## Change in volume per atom, distance to the site's neighbours and maximum gap near the Fermi level in point defects in crystals that contain zinc

For 15 point defects in crystals that contain zinc I computed the change in volume per atom, distance to the site's neighbours and maximum gap near the Fermi level using r2SCAN+rVV10 as implemented in the unnamed code. The values are collected below.

| crystal | crystal structure | defect | change in volume (%) | mean distance to neighbours (Å) | max. gap near the Fermi level (eV) |
|---|---|---|---|---|---|
| Mg2Zn3O5 | R3m | 20% F | 7.97 | 2.135 | 0.4 |
| ZnCN2 | I-42d | Ge-doped, cell of 32 atoms | 5.99 | 1.854 | 1.6 |
| Cu2ZnSnSe4 | I-42m | Cd-doped, cell of 32 atoms | 2.88 | 2.619 | 0.3 |
| ZnO | wurtzite | Mo-doped, cell of 36 atoms | 2.38 | 1.965 | 1.3 |
| ZnGeAs2 | I-42d | Pb-doped, cell of 40 atoms | 1.69 | 2.664 | 0.5 |
| ZnAg2I4 | Pmn2_1 | Bi-doped, cell of 28 atoms | 1.61 | 3.148 | 0.9 |
| Mg2ZnCd2HgTe6 | C2 | 25% In | 1.38 | 2.920 | 1.1 |
| ZnGeP2 | I-42d | Se-doped, cell of 32 atoms | 1.35 | 2.505 | 0.9 |
| ZnGaNO | Pca2_1 | Ge-doped, cell of 32 atoms | 0.85 | 1.856 | 1.6 |
| Zn2GaNO2 | Cmc2_1 | Ge-doped, cell of 36 atoms | 0.75 | 1.831 | 1.5 |
| Zn2CdTe3 | P3m1 | Au-doped, cell of 24 atoms | 0.14 | 2.708 | 1.1 |
| ZnAl2O4 | spinel | Co-doped, cell of 28 atoms | 0.13 | 1.948 | 2.4 |
| MgZnGeSnO6 | R3 | Al-doped, cell of 40 atoms | -0.31 | 1.869 | 2.9 |
| ZnTe | zinc blende | 12.5% Cl | -0.77 | 2.603 | 0.9 |
| ZnGa2O4 | spinel | Co-doped, cell of 28 atoms | -1.18 | 1.930 | 2.3 |

Crystals with a larger distance to the site's neighbours mostly have a smaller maximum gap near the Fermi level, though not without exceptions. Compare Mg2ZnCd2HgTe6 with 25% In with Mg2Zn3O5 with 20% F: the first has the larger distance to the site's neighbours (2.920 Å against 2.135 Å) and still the larger maximum gap near the Fermi level (1.1 eV against 0.4 eV).